### Point defects in crystals that contain barium: maximum gap near the Fermi level and change in volume per atom

The maximum gap near the Fermi level and change in volume per atom given here for 13 point defects in crystals that contain barium are computed values. They come from r2SCAN calculations carried out with GPAW 26.7.0.

```
crystal     crystal structure                      defect  max. gap near the Fermi level (eV)  change in volume (%)
Ba3HfTi2O9               Pmm2  Cl-doped, cell of 30 atoms                                 2.7                 6.314
BaCdSbF                P4/nmm                      25% Si                                 0.5                -2.483
BaSrZr2O6                Imm2                     16.7% F                                 4.1                 2.298
Ba2LaNbO6                C2/m                    16.7% Cl                                 3.1                11.286
BaAlBO3F2               P-62c                      25% La                                 7.0                -1.447
BaHf2PbO6                Pmm2                     16.7% N                                 1.5                 2.734
BaH2                     Pnma  La-doped, cell of 24 atoms                                 3.1                -4.053
BaI2                    P-62m  Br-doped, cell of 27 atoms                                 3.5                -1.173
BaMg2Bi2                P-3m1                      25% Sn                                 0.6                -0.515
BaTe2                  I4/mcm                    12.5% Cs                                 0.8                 1.939
BaBrF                  P4/nmm  Cl-doped, cell of 24 atoms                                 5.5                -0.948
BaS                 rock salt                      25% La                                 1.8                -7.279
Ba3SeS2                 P-6m2                    8.33% La                                 2.3                -2.435
```

- The change in volume per atom of Ba2LaNbO6 with 16.7% Cl is the largest in this set, at 11.286 %. At the other end, BaS with 25% La has a change in volume per atom of -7.279 %.
- No clear trend links the maximum gap near the Fermi level to the change in volume per atom here.
- Splitting the table helps here. The 5 crystals that contain oxygen average 4.237 % in change in volume per atom, and the rest average -2.118 %.